**Table of calculated mean nearest-neighbour distance and density of states near the Fermi level: crystals of space group Pm-3m**

The table lists the mean nearest-neighbour distance and density of states near the Fermi level of 11 crystals of space group Pm-3m, calculated with rSCAN in GPAW. We take the mean atomic mass from the formula, not from the calculations.

| crystal | mean nearest-neighbour distance (Å) | DOS within 0.2 eV of the Fermi level (states/eV per atom) | mean atomic mass (u) |
|---|---|---|---|
| Te | 3.187 | 0.54 | 127.6 |
| Sb | 3.093 | 0.46 | 121.8 |
| Sn | 3.059 | 0.55 | 118.7 |
| In | 3.037 | 0.52 | 114.8 |
| Se | 2.812 | 0.49 | 79.0 |
| As | 2.714 | 0.40 | 74.9 |
| YGa6 | 2.571 | 0.61 | 72.5 |
| S | 2.568 | 0.44 | 32.1 |
| LaB6 | 1.857 | 0.12 | 29.1 |
| YB6 | 1.820 | 0.12 | 22.0 |
| YC6 | 1.530 | 0.28 | 23.0 |

Crystals with a higher mean atomic mass mostly have a higher density of states near the Fermi level as well. Counter to this tendency, the density of states near the Fermi level of Sb (0.46 states/eV per atom) is lower than that of YGa6 (0.61 states/eV per atom), even though the mean atomic mass of Sb is higher (121.8 u vs 72.5 u).